Computed elastic constant C44 and mean nearest-neighbour distance across crystals of the Cu3Au type

Here are 10 crystals of the Cu3Au type with their elastic constant C44 and mean nearest-neighbour distance, all calculated with PBE in SIESTA.

\begin{tabular}{lrr}
\hline
crystal & C44 (GPa) & mean nearest-neighbour distance (Å) \\
\hline
Fe3Pt & 37 & 2.6411 \\
VZn3 & 102 & 2.6961 \\
Ti3Ag & 20 & 2.8974 \\
AgPt3 & 84 & 2.8294 \\
FeNi3 & 122 & 2.5043 \\
FePd3 & 85 & 2.7507 \\
LiCd3 & 23 & 3.0495 \\
Zn3W & 120 & 2.7159 \\
Cd3Cu & 17 & 2.9716 \\
Al3Ag & 12 & 2.8819 \\
\hline
\end{tabular}

The mean nearest-neighbour distance and the elastic constant C44 mostly run against each other. A larger mean nearest-neighbour distance usually comes with a lower elastic constant C44. Against this tendency, LiCd3 has a larger mean nearest-neighbour distance than Al3Ag (3.0495 Å against 2.8819 Å) and yet a higher elastic constant C44 (23 GPa against 12 GPa). The mean nearest-neighbour distance is largest for LiCd3, at 3.0495 Å, and smallest for FeNi3, at 2.5043 Å.